Ionisation energy and mean nearest-neighbour distance for a set of films that contain germanium

For each of 13 films that contain germanium, the table lists the ionisation energy and mean nearest-neighbour distance. These are computed values, obtained with PBEsol as implemented in the unnamed code.

| crystal | crystal structure | film | ionisation energy (eV) | mean nearest-neighbour distance (Å) |
|---|---|---|---|---|
| GeO2(0001) | P3_221 | 15.2 Å | 8.3 | 1.75 |
| TiGeO4(100) | Cmmm | 6.4 Å | 7.8 | 1.83 |
| In2Ge2O7(110) | C2/m | 15.7 Å | 7.4 | 1.83 |
| Zr2Ge4SO11(10-11) | – | 12 Å, S at the surface | 6.4 | 1.90 |
| CdGeAs2(110) | I-42d | 12.6 Å | 5.0 | 2.47 |
| ZnBeGeSnP4(100) | I-4 | 8.1 Å | 5.0 | 2.28 |
| Cu2GeS3(100) | Imm2 | 3.7 Å | 4.9 | 2.18 |
| Ge2SnTe2Se(010) | Cm | 8.3 Å | 4.7 | 2.72 |
| Ge2BiSbTe5(010) | Cm | 12.1 Å | 4.6 | 2.80 |
| GeTe(001) | P4/nmm | 13.3 Å | 4.5 | 2.79 |
| Ge3Sn3Te3SeS2(010) | Cm | 6.2 Å | 4.5 | 2.57 |
| GeSb2Te2Se2(10-11) | R-3m | 11.0 Å | 4.5 | 2.71 |
| TiNiGe(110) | half-Heusler | 11.9 Å | 4.2 | 2.38 |

No crystal in the table exceeds the mean nearest-neighbour distance of Ge2BiSbTe5(010), which is 2.80 Å, and none falls below that of GeO2(0001), which is 1.75 Å. As a rule, the ionisation energy is lower where the mean nearest-neighbour distance is larger, though the rule is not strict. One exception is Ge2SnTe2Se(010). Its mean nearest-neighbour distance is larger than that of TiNiGe(110) (2.72 Å against 2.38 Å), and still its ionisation energy, at 4.7 eV, is higher than that of TiNiGe(110), at 4.2 eV. Likewise, Ge2BiSbTe5(010) does not follow the tendency when set beside Ge3Sn3Te3SeS2(010). Although Ge2BiSbTe5(010) has a larger mean nearest-neighbour distance than Ge3Sn3Te3SeS2(010) (2.80 Å and 2.57 Å), its ionisation energy is higher, at 4.6 eV against 4.5 eV for Ge3Sn3Te3SeS2(010).